This brief records the substitution energy, change in volume per atom and distance to the site's neighbours calculated for 9 point defects in crystals that contain silicon. All values came from PBEsol calculations run in the unnamed code.

\begin{tabular}{lrrrrr}
\hline
crystal & crystal structure & defect & substitution energy (eV) & change in volume (\%) & mean distance to neighbours (Å) \\
\hline
Si3Ge4Sn & Cm & Al-doped, cell of 32 atoms & 0.3 & 0.5 & 2.4821 \\
Si2GeN4 & Pm & Al-doped, cell of 42 atoms & 1.3 & 1.1 & 1.8515 \\
Si & Ia-3 & Ge-doped, cell of 64 atoms & 0.2 & 0.2 & 2.4095 \\
SiGe4 & I-4m2 & Bi-doped, cell of 30 atoms & 1.2 & 3.1 & 2.7211 \\
ZnAg2SiO4 & Pc & Cd-doped, cell of 32 atoms & 1.0 & 2.1 & 2.1585 \\
Nb6AlSiC4 & P-6m2 & B-doped, cell of 48 atoms & 0.0 & 0.3 & 2.2345 \\
Pd2Pt2Si3Ge & Pm & Al-doped, cell of 32 atoms & -1.0 & -0.4 & 2.6247 \\
ZrTiSi4 & Amm2 & Ge-doped, cell of 30 atoms & 0.2 & 0.5 & 2.7530 \\
Si7Ge & Pm & B-doped, cell of 32 atoms & 0.6 & -2.9 & 2.0674 \\
\hline
\end{tabular}

Across the table, the substitution energy ranged from -1.0 eV for Al-doped Pd2Pt2Si3Ge to 1.3 eV for Al-doped Si2GeN4. Crystals with a higher substitution energy mostly had a larger change in volume per atom as well. B-doped Si7Ge (substitution energy 0.6 eV, change in volume per atom -2.9 %) and B-doped Nb6AlSiC4 (substitution energy 0.0 eV, change in volume per atom 0.3 %) did not fit: the crystal with the higher substitution energy had the smaller change in volume per atom.

Only neutral defects were considered, and the pure elements served as the reservoirs for exchanged atoms.